For 13 crystals that contain lithium, the band gap, mean nearest-neighbour distance and density were calculated with rSCAN, using VASP 6.6.1, and are given below. The mean atomic mass was obtained from the formula of each crystal, not from the calculations.

```
crystal        structure  band gap (eV)  mean nearest-neighbour distance (Å)  mean atomic mass (u)  density (g/cm³)
Li2GaPt            F-43m           0.00                               2.6051                  69.7              8.5
LiCd              P4/mmm           0.00                               2.8591                  59.7              5.5
LiIn2Rh          Heusler           0.00                               2.8021                  84.9              8.3
Li2Cd4AgAu           R3m           0.00                               2.8370                  96.0              8.7
LiPb           CsCl type           0.00                               3.0730                 107.1              8.0
Li2Ga              P-62m           0.00                               2.6897                  27.9              2.9
LiCdP       half-Heusler           1.10                               2.6384                  50.1              4.4
Li6Br3N            Fm-3m           2.72                               2.2206                  29.5              2.7
Li5TaO5             C2/m           4.29                               1.9560                  26.9              4.6
NaLi2LaSb2         P-3m1           0.55                               2.9343                  69.9              4.7
LiCoO2              R-3m           1.81                               1.9557                  24.5              5.1
LiF            rock salt          10.67                               1.9819                  13.0              2.8
LiGa3         Cu3Au type           0.00                               2.8282                  54.0              5.6
```

The highest density in the table, 8.7 g/cm³, was found for Li2Cd4AgAu. The lowest, 2.7 g/cm³, was found for Li6Br3N. Where the mean atomic mass was higher, the density was usually higher too. One counterexample was LiCdP, whose mean atomic mass of 50.1 u was higher than that of LiCoO2, at 24.5 u. Its density, 4.4 g/cm³, was nevertheless lower than the 5.1 g/cm³ found for LiCoO2. The lower density of LiCdP came from the room its atoms took up, 18.9 Å³ per atom against 7.9 Å³ for LiCoO2. This outweighed their higher mass. For Li2GaPt the mean atomic mass was 69.7 u and the density 8.5 g/cm³. For NaLi2LaSb2 the mean atomic mass was almost the same, 69.9 u, while the density was clearly different, 4.7 g/cm³.